For 9 films with (11-20) faces that contain nickel, the work function and net spin moment per atom were calculated with PBEsol, using Quantum ESPRESSO 7.5, and are given in the following table.

| crystal | crystal structure | film | work function (eV) | net moment per atom (μB) |
|---|---|---|---|---|
| NiCu3(11-20) | R-3m | 7.5 Å | 4.482 | 0.096 |
| NiCu(11-20) | WC type | 7.4 Å | 4.586 | 0.186 |
| CoNiCu4(11-20) | R-3m | 5.7 Å | 4.810 | 0.306 |
| FeNiAs2(11-20) | – | 7 Å, Fe at the surface | 4.942 | 0.349 |
| MgNiO2(11-20) | R-3m | 8.9 Å | 3.996 | 0.424 |
| Fe2Ni2AsP(11-20) | R-3m | 7.4 Å | 4.696 | 0.472 |
| NiPd(11-20) | WC type | 6.6 Å | 4.686 | 0.538 |
| CoNi(11-20) | R-3m | 4.9 Å | 4.537 | 1.273 |
| FeNi(11-20) | WC type | 6.2 Å | 4.344 | 1.752 |

No systematic dependence of the net spin moment per atom on the work function can be discerned among the crystals listed. With respect to the work function, the extremes are FeNiAs2(11-20) at 4.942 eV and MgNiO2(11-20) at 3.996 eV.